Below are maximum atomic spin moment and volume per atom of 7 crystals of space group Fm-3m. All values were calculated with LDA using Quantum ESPRESSO.

```
crystal	max. spin moment of an atom (μB)	volume per atom (Å³)
La2MnCoO6	2.530	10.65
Ca2FeCoO6	2.368	9.81
CoNi7	1.604	10.03
Sr2HfFeO6	1.532	11.56
La2TiMnO6	1.069	11.04
La2TiVO6	0.664	11.36
Au3Mo	0.285	16.24
```

The maximum atomic spin moment and the volume per atom tend to move in opposite directions across the table. Counterexample: La2MnCoO6, maximum atomic spin moment 2.530 μB, volume per atom 10.65 Å³, against Ca2FeCoO6, maximum atomic spin moment 2.368 μB, volume per atom 9.81 Å³. The maximum atomic spin moment is larger for La2MnCoO6, the volume per atom larger. The maximum atomic spin moment ranges from 0.285 μB for Au3Mo to 2.530 μB for La2MnCoO6.

Not all of these crystals need be possible to make. Calculations like these cannot tell, and some of the crystals exist only on paper.